Calculated work function, mean nearest-neighbour distance and maximum atomic spin moment of sheets that contain iron

The calculations used rev-vdW-DF2 as implemented in VASP 6.6.1. They were carried out for 8 sheets that contain iron. The table gives the resulting work function, mean nearest-neighbour distance and maximum atomic spin moment.

```
crystal           form  work function (eV)  mean nearest-neighbour distance (Å)  max. spin moment of an atom (μB)
MnFeCl4   single layer                 5.8                                 2.48                               4.4
FeRuCl6   single layer                 6.4                                 2.35                               3.7
FeCuCl4   single layer                 6.4                                 2.39                               3.7
TiFeCl6   single layer                 6.0                                 2.37                               3.6
FeNi2Br6  single layer                 5.5                                 2.55                               3.5
FeClO         2 layers                 6.6                                 2.05                               3.4
FeTe          2 layers                 4.5                                 2.56                               2.0
MnFeSe2       2 layers                 4.6                                 2.36                               1.5
```

Sorted by mean nearest-neighbour distance, the table starts with FeClO at 2.05 Å. It ends with FeTe at 2.56 Å. Crystals with a larger work function mostly have a smaller mean nearest-neighbour distance. Compare MnFeCl4 with MnFeSe2. MnFeCl4 has the larger work function of the two, 5.8 eV against 4.6 eV. Its mean nearest-neighbour distance is still larger, 2.48 Å against 2.36 Å. This pair is an exception.